Calculated maximum atomic spin moment and gap between filled and empty levels for point defects in crystals that contain titanium

For 6 point defects in crystals that contain titanium, the table gives the maximum atomic spin moment and gap between filled and empty levels as calculated with AM05 in SIESTA 5.4.2. All crystal structures had been relaxed with another method, r2SCAN, before these runs.

| crystal | crystal structure | defect | max. spin moment of an atom (μB) | gap between filled and empty levels (eV) |
|---|---|---|---|---|
| Ti2GaCuO6 | R3 | Mn-doped, cell of 40 atoms | 4.3 | 0.000 |
| Li2TiO3 | C2/c | Li-on-Ti antisite, cell of 36 atoms | 0.6 | 0.000 |
| HfTiO4 | P-42_1m | N-doped, cell of 24 atoms | 0.7 | 0.329 |
| La2Ti2O7 | Cmc2_1 | V-doped, cell of 44 atoms | 0.8 | 0.342 |
| TiZnO3 | R-3 | Zn vacancy, cell of 39 atoms | 0.1 | 0.000 |
| TiVO3 | R3c | Ti-on-V antisite, cell of 40 atoms | 1.9 | 0.000 |

The gap between filled and empty levels says little about the maximum atomic spin moment in this set of crystals. The largest maximum atomic spin moment belongs to Mn-doped Ti2GaCuO6 at 4.3 μB, the smallest maximum atomic spin moment to the Zn vacancy in TiZnO3 at 0.1 μB.